Computed maximum zone-centre phonon frequency without LO shift and density for a set of crystals that contain tantalum

For 15 crystals that contain tantalum, the maximum zone-centre phonon frequency without LO shift and density were calculated with PBE using VASP 6.6.1. The results are given in the table below.

| crystal | max. phonon at Γ, no LO shift (cm⁻¹) | density (g/cm³) |
|---|---|---|
| Rb2TaNbS6 (Fm-3m) | 454 | 4.52 |
| NaLiTaNbO6 (C2) | 746 | 4.96 |
| TaNbCu2O6 (R3) | 786 | 7.30 |
| Ta2VSi6 (C222) | 415 | 7.60 |
| RbTaO3 (R3m) | 525 | 7.63 |
| TaZnO3 (cubic perovskite) | 520 | 7.68 |
| YTaO4 (P-4m2) | 641 | 7.91 |
| LaTaO4 (P-4m2) | 626 | 8.31 |
| TaRuPb2O6 (Fm-3m) | 778 | 10.02 |
| TaWSi2 (P4/mmm) | 388 | 10.62 |
| TaSi (Cmmm) | 385 | 10.96 |
| TaNb (P4/mmm) | 183 | 12.28 |
| TaGa (Cmmm) | 227 | 12.42 |
| Ta2ZnSn (Pmmm) | 192 | 12.47 |
| Ta2RuRe (Heusler) | 185 | 16.64 |

- With 786 cm⁻¹, TaNbCu2O6 showed the highest maximum zone-centre phonon frequency without LO shift of all entries. At the other end, the maximum zone-centre phonon frequency without LO shift of TaNb was 183 cm⁻¹.
- The density tended to be lower where the maximum zone-centre phonon frequency without LO shift was higher, with some exceptions.
- Compared with Rb2TaNbS6, TaRuPb2O6 had a higher maximum zone-centre phonon frequency without LO shift (778 cm⁻¹ against 454 cm⁻¹) but a higher density (10.02 g/cm³ against 4.52 g/cm³), contrary to the trend.
- A further exception was found for LaTaO4 and Ta2VSi6. Although the maximum zone-centre phonon frequency without LO shift of LaTaO4 was higher (626 cm⁻¹ vs. 415 cm⁻¹), its density of 8.31 g/cm³ was higher than the 7.60 g/cm³ of Ta2VSi6.
- For the 7 crystals that contain oxygen, the maximum zone-centre phonon frequency without LO shift averaged 660 cm⁻¹. The other crystals averaged 304 cm⁻¹.